Entries: 15 crystals that contain iron. Columns: maximum atomic spin moments, as calculated with PBE in GPAW 26.7.0. The crystal structures had been relaxed with PBEsol before these calculations. The mean atomic mass follows directly from the formula and is not a calculated value. Whether every crystal here can actually be made is not settled by calculations of this kind. Some are known only on paper.

| crystal | structure | mean atomic mass (u) | max. spin moment of an atom (μB) |
|---|---|---|---|
| FeCo2NiB2 | Cm | 42.34 | 1.910 |
| ScFeSb2O6 | R3m | 44.03 | 3.893 |
| Cr4CdFeS8 | F-43m | 45.19 | 3.093 |
| Ba2FeMoO6 | P4/mmm | 52.24 | 3.355 |
| KHf2FeO6 | Amm2 | 54.79 | 3.848 |
| MnFeCoNi | Pmmm | 57.10 | 1.619 |
| Fe3CoNi8 | Pmmm | 58.00 | 2.810 |
| YFe5 | P6/mmm | 61.36 | 1.983 |
| FeCo2Ge | Heusler | 61.59 | 2.758 |
| Fe7W | Im-3m | 71.84 | 2.401 |
| InFeCo2 | Heusler | 72.13 | 2.723 |
| Fe2TeSe | P-6m2 | 79.57 | 1.653 |
| MnFeNiPt | P4mm | 91.14 | 3.283 |
| MnFePt2 | Pmmm | 125.24 | 3.337 |
| FePt | I4_1/amd | 125.46 | 2.836 |

Across these entries the mean atomic mass and the maximum atomic spin moment vary without a clear pattern between them. The maximum atomic spin moment spans 1.619 μB (MnFeCoNi) to 3.893 μB (ScFeSb2O6).